I calculated the distance to the site's neighbours and change in volume per atom of 11 nickel-doped crystals that contain cobalt with SevenNet-l3i5, using SevenNet 0.13.0, and collected the results in the following table.

| crystal | crystal structure | defect | mean distance to neighbours (Å) | change in volume (%) |
|---|---|---|---|---|
| TaCo2 | cubic Laves | Ni-doped, cell of 24 atoms | 2.3848 | 0.022 |
| V3Co | Pm-3n | Ni-doped, cell of 32 atoms | 2.6048 | 0.028 |
| Co8Si7Ge | R3 | Ni-doped, cell of 32 atoms | 2.5687 | 0.323 |
| TaNbCo4 | F-43m | Ni-doped, cell of 24 atoms | 2.3851 | 0.044 |
| Co4Si3Ge | R3 | Ni-doped, cell of 32 atoms | 2.5817 | 0.294 |
| HfCoPt6 | P4/mmm | Ni-doped, cell of 32 atoms | 2.7880 | 0.031 |
| Li2FeCoP2 | P-4m2 | Ni-doped, cell of 24 atoms | 2.6689 | -4.334 |
| Co | fcc | Ni-doped, cell of 27 atoms | 2.4887 | -0.394 |
| CoSi | P2_13 | Ni-doped, cell of 32 atoms | 2.5492 | 0.299 |
| Co3Si | P6_3/mmc | Ni-doped, cell of 24 atoms | 2.4703 | 0.182 |
| HfCo2 | cubic Laves | Ni-doped, cell of 24 atoms | 2.4433 | 0.068 |

Ni-doped HfCoPt6 came out with the largest distance to the site's neighbours, 2.7880 Å, and Ni-doped TaCo2 with the smallest distance to the site's neighbours, 2.3848 Å. The distance to the site's neighbours and the change in volume per atom did not appear to be related in any clear way.